Computed maximum atomic spin moment, defect formation energy and gap between filled and empty levels for a set of point defects in crystals that contain oxygen

For 8 point defects in crystals that contain oxygen, the maximum atomic spin moment, defect formation energy and gap between filled and empty levels were calculated with r2SCAN using VASP 6.6.1, and the results are given below.

| crystal | crystal structure | defect | max. spin moment of an atom (μB) | defect formation energy (eV) | gap between filled and empty levels (eV) |
|---|---|---|---|---|---|
| Ba2SrTi3O9 | Pm | Ba vacancy (site 1 of 2), cell of 29 atoms | 0.2 | 9.663 | 0.00 |
| MgZnO2 | R3m | Zn vacancy, cell of 27 atoms | 0.3 | 6.423 | 0.00 |
| TiO2 | rutile | O vacancy, cell of 23 atoms | 0.3 | 0.358 | 0.02 |
| LuVO4 | I4_1/amd | Lu vacancy, cell of 35 atoms | 0.4 | 16.651 | 0.00 |
| Na2NiO2 | Immm | Ni vacancy, cell of 34 atoms | 0.5 | 3.347 | 0.00 |
| Li7NbO6 | R3 | Li vacancy (site 2 of 3), cell of 27 atoms | 0.5 | 4.049 | 0.34 |
| Mg2Hf3O8 | P6_3mc | Mg vacancy (4-fold site), cell of 25 atoms | 0.6 | 8.635 | 1.04 |
| LiHO | – | H vacancy, sheet, cell of 23 atoms | 0.7 | 2.906 | 1.99 |

For most crystals in the table, a larger gap between filled and empty levels is accompanied by a larger maximum atomic spin moment. One deviation is found for the O vacancy in TiO2 and the Ni vacancy in Na2NiO2. The gap between filled and empty levels is 0.02 eV for the O vacancy in TiO2 and 0.00 eV for the Ni vacancy in Na2NiO2, while the maximum atomic spin moment is 0.3 μB and 0.5 μB, so the maximum atomic spin moment of the O vacancy in TiO2 is smaller despite its larger gap between filled and empty levels.